## Crystals of the WC type compared by formation energy, mean nearest-neighbour distance, density and lattice parameter c

The table collects calculated formation energy, mean nearest-neighbour distance, density and lattice parameter c for 10 crystals of the WC type. The method was SevenNet-l3i5, and the program SevenNet.

```
crystal,formation energy (eV/atom),mean nearest-neighbour distance (Å),density (g/cm³),c (Å)
VN,-1.195,2.0644,6.2,2.6488
MoC,-0.185,2.2037,8.5,2.8319
NbN,-1.108,2.2476,8.0,2.8984
TaN,-1.182,2.2388,14.8,2.9010
NbP,-1.037,2.5523,6.4,3.3778
HfSe,-1.163,2.7307,10.9,3.6479
MnNi,0.064,2.4676,8.7,4.1085
NiCu,0.020,2.5002,9.0,4.1517
CuRu,0.299,2.6626,10.2,4.3557
IrRu,-0.030,2.6971,17.1,4.3636
```

As a rule, though not always, the crystals whose density is higher are also those whose lattice parameter c is larger. Compare TaN with MnNi. The density of TaN is 14.8 g/cm³, that of MnNi 8.7 g/cm³, and yet the lattice parameter c of TaN (2.9010 Å) is smaller than that of MnNi (4.1085 Å). Along VN 6.2 g/cm³, NbN 8.0 g/cm³, TaN 14.8 g/cm³, where one element moves down its group while the rest stay the same, the density increases step by step.